Listed below are the mean nearest-neighbour distance, minimum direct gap and density of 11 crystals that contain antimony. The numbers come from calculations with rSCAN as the method and GPAW 26.7.0 as the code. No calculation enters the mean atomic mass, which follows from the composition given by each formula.

| crystal | mean nearest-neighbour distance (Å) | minimum direct gap (eV) | mean atomic mass (u) | density (g/cm³) |
|---|---|---|---|---|
| Ga2SbAs (P-4m2) | 2.53 | 0.278 | 84.03 | 5.41 |
| GaSb (zinc blende) | 2.65 | 0.455 | 95.74 | 5.53 |
| B2SbP (P-4m2) | 2.07 | 0.800 | 43.59 | 4.97 |
| Ca3SbAs (Pm-3m) | 2.97 | 0.882 | 63.38 | 3.20 |
| LiBeSb (P4/nmm) | 2.65 | 0.954 | 45.90 | 4.20 |
| Mg3SbN (Pm-3m) | 2.35 | 1.332 | 41.74 | 4.23 |
| KNa2Sb (Heusler) | 3.34 | 1.339 | 51.71 | 2.99 |
| YNiSb (half-Heusler) | 2.74 | 1.344 | 89.79 | 7.08 |
| Li3Sb (P6_3/mmc) | 2.71 | 2.265 | 35.65 | 2.98 |
| Li3SbS4 (I-43m) | 2.51 | 2.340 | 33.85 | 2.79 |
| Na3SbS4 (I-43m) | 2.57 | 2.444 | 39.87 | 2.88 |

In most pairs of crystals, the one with the higher density has the smaller minimum direct gap. The density of YNiSb is higher than that of Ca3SbAs, 7.08 g/cm³ compared with 3.20 g/cm³, and still its minimum direct gap is larger: 1.344 eV for YNiSb, 0.882 eV for Ca3SbAs. The minimum direct gap spans from 0.278 eV for Ga2SbAs to 2.444 eV for Na3SbS4.